# Worked example: mean nearest-neighbour distance, maximum zone-centre phonon frequency without LO shift and minimum optical phonon frequency of crystals of space group Cmmm

The table below lists the mean nearest-neighbour distance, maximum zone-centre phonon frequency without LO shift and minimum optical phonon frequency of 8 crystals of space group Cmmm, all calculated with MACE-MPA-0 in MACE.

```
crystal     mean nearest-neighbour distance (Å)  max. phonon at Γ, no LO shift (cm⁻¹)  min. optical phonon at Γ (cm⁻¹)
MgCrF4                                   2.0069                                 473.0                           -196.5
VBiSe2O2                                 2.2768                                 604.2                           -133.3
Ba2SrPb3O9                               2.3243                                 629.7                           -127.7
CoAg                                     2.6636                                 189.1                            -57.1
BaSr2Ta3O9                               2.2014                                 593.1                             60.9
Al4Ni3Pt                                 2.5174                                 354.5                             92.5
Fe4Ni3Pt                                 2.5294                                 270.7                            108.7
Fe2CoRh                                  2.5178                                 272.3                            126.4
```

Crystals with a larger mean nearest-neighbour distance tend, on the whole, to have a lower maximum zone-centre phonon frequency without LO shift. Compare Ba2SrPb3O9 with MgCrF4: Ba2SrPb3O9 has the larger mean nearest-neighbour distance, 2.3243 Å as against 2.0069 Å, and yet its maximum zone-centre phonon frequency without LO shift (629.7 cm⁻¹) is higher than that of MgCrF4 (473.0 cm⁻¹).

In the table, a negative phonon frequency stands for an imaginary one. An imaginary frequency tells us that the structure is not stable in this form.